# Substitution energy, distance to the site's neighbours, maximum gap near the Fermi level and change in volume per atom across tungsten-doped crystals

For 9 tungsten-doped crystals, the substitution energy, distance to the site's neighbours, maximum gap near the Fermi level and change in volume per atom were calculated with PBEsol. The calculations were run in the unnamed code, and the results are collected in the table below.

| crystal | crystal structure | defect | substitution energy (eV) | mean distance to neighbours (Å) | max. gap near the Fermi level (eV) | change in volume (%) |
|---|---|---|---|---|---|---|
| ZnTe | zinc blende | W-doped, cell of 32 atoms | 4.78 | 2.6025 | 1.09 | 0.301 |
| CaF2 | fluorite | W-doped, cell of 24 atoms | 11.35 | 2.3983 | 4.51 | 1.629 |
| ZnS | P6_3mc | W-doped, cell of 32 atoms | 4.62 | 2.3052 | 1.74 | 0.593 |
| ZrVF6 | Fm-3m | W-doped, cell of 32 atoms | 5.63 | 2.0394 | 0.43 | 1.706 |
| BaTiO3 | P4mm | W-doped, cell of 40 atoms | 3.08 | 1.9463 | 1.70 | -0.315 |
| Ta2O5 | Cmmm | W-doped, cell of 28 atoms | 3.09 | 1.9424 | 1.94 | -0.622 |
| KNbO3 | Amm2 | W-doped, cell of 30 atoms | 1.75 | 1.9376 | 1.54 | -2.111 |
| Nb2O5 | Pbam | W-doped, cell of 28 atoms | 2.33 | 1.8678 | 2.53 | 0.180 |
| ScVO4 | I4_1/amd | W-doped, cell of 36 atoms | 2.28 | 1.7683 | 2.75 | 1.788 |

The distance to the site's neighbours ranges from 1.7683 Å for W-doped ScVO4 to 2.6025 Å for W-doped ZnTe. The table shows a tendency for the substitution energy to grow as the distance to the site's neighbours grows. The tendency does not hold for W-doped ZnTe and W-doped CaF2: W-doped ZnTe has the larger distance to the site's neighbours, 2.6025 Å against 2.3983 Å, but a lower substitution energy, 4.78 eV against 11.35 eV.

The defects are neutral. Their energies refer to atoms exchanged with the pure elements.